Below are calculated values of mean nearest-neighbour distance and layer spacing for 11 sheets that contain bromine. The calculations used PBE+D3(BJ) in GPAW.

```
crystal                  form  mean nearest-neighbour distance (Å)  layer spacing (Å)
NbBrN    parallel, Br over Nb                                 2.28             5.6506
Fe2PBr               3 layers                                 2.35             5.7712
Pt2PBr               3 layers                                 2.46             6.4393
MoPBr                2 layers                                 2.50             6.2353
AuBr                 3 layers                                 2.51             6.2580
PtAsBr               4 layers                                 2.55             5.8896
Cd2AsBr              2 layers                                 2.64             7.1307
MgBr2                4 layers                                 2.67             6.2692
ZrAsBr   parallel, As over As                                 2.69             6.2421
MgIBr                2 layers                                 2.77             6.5616
SbBr3                2 layers                                 2.83             6.4524
```

- In this table, the layer spacing tends to be larger where the mean nearest-neighbour distance is larger.
- Compare PtAsBr with Pt2PBr. The mean nearest-neighbour distance of PtAsBr is larger, at 2.55 Å versus 2.46 Å. Its layer spacing, at 5.8896 Å versus 6.4393 Å, is smaller all the same.
- ZrAsBr too goes against the tendency when set beside Cd2AsBr. It has the larger mean nearest-neighbour distance of the two, 2.69 Å compared with 2.64 Å for Cd2AsBr. Its layer spacing, 6.2421 Å, is smaller than the 7.1307 Å found for Cd2AsBr.
- Cd2AsBr has the largest layer spacing in the table, at 7.1307 Å. NbBrN has the smallest, at 5.6506 Å.